I calculated the shear modulus and transverse speed of sound of 11 crystals that contain oxygen with rigid-ion Morse, using LAMMPS, and the values are collected in the table below.

| crystal | shear modulus (GPa) | transverse speed of sound (km/s) |
|---|---|---|
| ZrGe2SnO8 (P-1) | 131.05 | 4.4 |
| TiSiSn2O8 (P-1) | 124.06 | 4.6 |
| Zn4SiGe3O12 (R3) | 114.53 | 4.3 |
| BaSrGe2O6 (P4/mmm) | 100.93 | 3.9 |
| SrZrO3 (P4/mbm) | 98.90 | 4.3 |
| Li2ZrSiO5 (P4/nmm) | 95.37 | 5.1 |
| TiZn2Ni2SiO8 (Imm2) | 86.17 | 4.0 |
| SrNiSi2O6 (C2/c) | 60.21 | 3.8 |
| SrMgO2 (Pnma) | 36.91 | 2.9 |
| Li4SiGeO6 (Cm) | 34.69 | 3.4 |
| MgCo2O3 (Imm2) | 31.99 | 2.7 |

I see a general trend: a higher transverse speed of sound usually comes with a higher shear modulus. Compare Li2ZrSiO5 with Zn4SiGe3O12. The transverse speed of sound of Li2ZrSiO5 is 5.1 km/s, that of Zn4SiGe3O12 4.3 km/s, but the shear modulus of Li2ZrSiO5, 95.37 GPa, is lower than that of Zn4SiGe3O12, 114.53 GPa.

For the 3 crystals that contain zirconium I get a mean transverse speed of sound of 4.6 km/s, against 3.7 km/s for all the others. I get the highest transverse speed of sound for Li2ZrSiO5 (5.1 km/s) and the lowest transverse speed of sound for MgCo2O3 (2.7 km/s).